The table lists the defect formation energy and maximum shift of a host atom of 10 point defects in crystals that contain strontium. All values were calculated with PBEsol in GPAW.

| crystal | crystal structure | defect | defect formation energy (eV) | max. shift of a host atom (Å) |
|---|---|---|---|---|
| LiSrH3 | cubic perovskite | Li vacancy, cell of 39 atoms | 2.968 | 0.061 |
| Ba3SrSi8 | R32 | Ba interstitial, cell of 25 atoms | 3.561 | 1.459 |
| Sr2HfTiO6 | I4/m | Hf vacancy, cell of 39 atoms | 16.232 | 0.204 |
| SrSnP | P4/nmm | Sr vacancy, cell of 23 atoms | 4.383 | 0.044 |
| SrSe2 | I4/mcm | Sr vacancy, cell of 23 atoms | 0.959 | 0.166 |
| SrCuP | P6_3/mmc | P vacancy, cell of 23 atoms | 3.671 | 0.245 |
| SrLa2Se2S2 | Cc | Sr vacancy, cell of 27 atoms | 5.546 | 0.678 |
| SrAl2Ga2 | Imm2 | Ga vacancy (5-fold site), cell of 24 atoms | 1.194 | 0.355 |
| SrSe | I4/mmm | H interstitial, +3% biaxial strain in the (001) plane, cell of 33 atoms | 1.663 | 0.066 |
| BaSrSi4 | I-4m2 | Si vacancy (site 1 of 2), cell of 29 atoms | 0.771 | 0.181 |

The maximum shift of a host atom ranges from 0.044 Å for the Sr vacancy in SrSnP to 1.459 Å for the Ba interstitial in Ba3SrSi8. We find no clear link between the defect formation energy and the maximum shift of a host atom here. All defects are neutral, and their energies refer to exchange of atoms with the pure elements.